For 9 crystals of space group P-1, we calculated band gap and volume per atom with r2SCAN+D3(BJ), using VASP. The results are given in the following table. The mean atomic mass requires no calculation of the crystal. It is obtained from the formula alone.

| crystal | band gap (eV) | volume per atom (Å³) | mean atomic mass (u) |
|---|---|---|---|
| InTe | 0.40 | 32.45 | 121 |
| HfSnCl8 | 3.01 | 26.75 | 58 |
| Ge3Se2S4 | 0.60 | 20.74 | 56 |
| AuO2F6 | 0.00 | 12.52 | 38 |
| CuPbH12N2O6 | 1.45 | 7.78 | 18 |
| CuSnH12N2O6 | 1.64 | 7.48 | 14 |
| CuGeH12N2O6 | 1.57 | 6.94 | 12 |
| CuSiH12N2O6 | 1.50 | 6.62 | 10 |
| H10C15O2 | 1.85 | 9.09 | 8 |

Among these crystals, InTe has the largest volume per atom (32.45 Å³), while CuSiH12N2O6 has the smallest (6.62 Å³). When the crystals are compared pairwise, the one with the higher mean atomic mass mostly has the larger volume per atom too. Not every pair follows the rule. For CuSnH12N2O6 the mean atomic mass is 14 u and for H10C15O2 it is 8 u, yet the volume per atom of CuSnH12N2O6 (7.48 Å³) is smaller than that of H10C15O2 (9.09 Å³). Each step down the group in the series CuSiH12N2O6 6.62 Å³, CuGeH12N2O6 6.94 Å³, CuSnH12N2O6 7.48 Å³, CuPbH12N2O6 7.78 Å³ brings a higher value of the volume per atom. The mean volume per atom is 26.65 Å³ for the crystals outside the group of 6 that contain oxygen, and 8.40 Å³ within that group.

The results here do not indicate whether every crystal listed can be made. Several may exist only on paper.